Crystals that contain tantalum: minimum direct gaps

We calculated the minimum direct gaps of 15 crystals that contain tantalum. The method was PBEsol, and the program was GPAW 26.7.0. Structural relaxation was done separately, using PBE. The mean atomic mass in the table comes from the formula alone. No calculation was needed for it.

```
crystal	mean atomic mass (u)	minimum direct gap (eV)
LuTa2BiSe8 (Cm)	114.8	0.7
TaPb2BiO6 (Amm2)	90.0	1.9
Ba3Ta2CdO9 (P-3m1)	68.7	3.6
LuTa2AlO8 (P2)	57.7	3.8
Ta3NbO10 (Pm)	56.8	2.4
YTaO4 (P2/c)	55.6	4.3
TaNbO5 (I4mm)	50.6	1.2
ScTaN2F2 (P-4m2)	48.7	2.6
LiTaNbAgO6 (R3)	48.5	2.2
LiTa2HO6 (R3)	46.6	3.6
TaAlO4 (Cmc2_1)	45.3	3.3
TaAlO4 (P2/c)	45.3	3.8
MgTaNbO6 (P4_2nm)	43.8	2.3
Li2MgTa2O7 (I4/mmm)	42.7	2.6
LaTaSi2O8 (I-4m2)	42.0	3.0
```

Mean atomic mass and minimum direct gap show no clear relation in this table. The minimum direct gap of YTaO4 is the largest in this set, at 4.3 eV. At the other end, LuTa2BiSe8 has a minimum direct gap of 0.7 eV. Averaged over the 3 crystals that contain aluminium, the minimum direct gap is 3.6 eV. Averaged over the rest, it is 2.5 eV.